# Films with (010) faces, with minimum direct gap and electron affinity

Given below are minimum direct gap and electron affinity of 11 films with (010) faces, as calculated with PBE+D3 using SIESTA 5.4.2. The geometries used here come from an earlier relaxation with PBE.

```json
[
  {"crystal": "Au2S3(010)", "crystal structure": "Fdd2", "film": "10.8 Å", "minimum direct gap (eV)": 0.2, "electron affinity (eV)": 4.9},
  {"crystal": "AlGaInAs3(010)", "crystal structure": "Cm", "film": "8.3 Å", "minimum direct gap (eV)": 1.4, "electron affinity (eV)": 3.7},
  {"crystal": "Zn2Cd3TeSe4(010)", "crystal structure": "Cm", "film": "8.6 Å", "minimum direct gap (eV)": 1.7, "electron affinity (eV)": 3.9},
  {"crystal": "GaAlP2(010)", "crystal structure": "Pmc2_1", "film": "13.4 Å", "minimum direct gap (eV)": 1.7, "electron affinity (eV)": 4.0},
  {"crystal": "ZnCdHgS3(010)", "crystal structure": "Cm", "film": "8.1 Å", "minimum direct gap (eV)": 1.7, "electron affinity (eV)": 4.1},
  {"crystal": "Ca2PbO4(010)", "crystal structure": "Pbam", "film": "9.9 Å", "minimum direct gap (eV)": 1.7, "electron affinity (eV)": 3.4},
  {"crystal": "AlInO3(010)", "crystal structure": "Cc", "film": "9.2 Å", "minimum direct gap (eV)": 2.0, "electron affinity (eV)": 4.5},
  {"crystal": "Al2AsP(010)", "crystal structure": "Cm", "film": "4.0 Å", "minimum direct gap (eV)": 2.2, "electron affinity (eV)": 3.5},
  {"crystal": "Mg4CdO5(010)", "crystal structure": "Immm", "film": "6.6 Å", "minimum direct gap (eV)": 2.2, "electron affinity (eV)": 2.7},
  {"crystal": "GaAlN2(010)", "crystal structure": "Cm", "film": "6.3 Å", "minimum direct gap (eV)": 2.3, "electron affinity (eV)": 3.5},
  {"crystal": "Cs2BrCl(010)", "crystal structure": "C2/m", "film": "7.7 Å", "minimum direct gap (eV)": 3.9, "electron affinity (eV)": 0.9}
]
```

Where the minimum direct gap is larger, the electron affinity is usually smaller. Compare AlInO3(010) (minimum direct gap 2.0 eV, electron affinity 4.5 eV) with AlGaInAs3(010) (minimum direct gap 1.4 eV, electron affinity 3.7 eV). AlInO3(010) has the larger minimum direct gap, yet the larger electron affinity. The electron affinity ranges from 0.9 eV for Cs2BrCl(010) to 4.9 eV for Au2S3(010).